### Calculated distance to the site's neighbours and density of states near the Fermi level for point defects in crystals that contain tantalum

Listed here are 11 point defects in crystals that contain tantalum together with their distance to the site's neighbours and density of states near the Fermi level. The values come from PBEsol calculations run in the unnamed code.

| crystal | crystal structure | defect | mean distance to neighbours (Å) | DOS within 0.4 eV of the Fermi level (states/eV per atom) |
|---|---|---|---|---|
| Ta2W2Si7Ge | Cm | 3.57% As | 2.684 | 0.240 |
| Hf3Ta3BC5 | Cm | O-doped, cell of 36 atoms | 2.335 | 0.262 |
| Ta5B6 | Cmmm | 16.7% N | 2.131 | 0.266 |
| TaNbP2 | Cm | 8.33% Ge | 2.579 | 0.268 |
| Zr2TaSiC4 | P3m1 | Ga-doped, cell of 32 atoms | 2.158 | 0.291 |
| TaC | rock salt | N-doped, cell of 32 atoms | 2.277 | 0.295 |
| TaNb4N5 | P-6m2 | 20% C | 2.215 | 0.313 |
| TaMo3Se8 | – | Bi-doped, sheet, cell of 36 atoms | 2.784 | 0.379 |
| TaVC2 | R-3m | Ti-doped, cell of 28 atoms | 2.158 | 0.412 |
| Ta2V3Mn | R-3m | 25% Ti | 2.914 | 0.649 |
| Ta2Ni | I4/mcm | Co-doped, cell of 24 atoms | 2.561 | 0.912 |

The distance to the site's neighbours does not follow the density of states near the Fermi level in any clear way across this set. Of the crystals listed, 4 contain carbon. Their mean distance to the site's neighbours is 2.232 Å, compared with 2.553 Å for the others. The distance to the site's neighbours ranges from 2.131 Å for Ta5B6 with 16.7% N to 2.914 Å for Ta2V3Mn with 25% Ti. A similar density of states near the Fermi level does not mean a similar distance to the site's neighbours. For Ta5B6 with 16.7% N and TaNbP2 with 8.33% Ge, the density of states near the Fermi level is 0.266 states/eV per atom and 0.268 states/eV per atom, while the distance to the site's neighbours is 2.131 Å and 2.579 Å.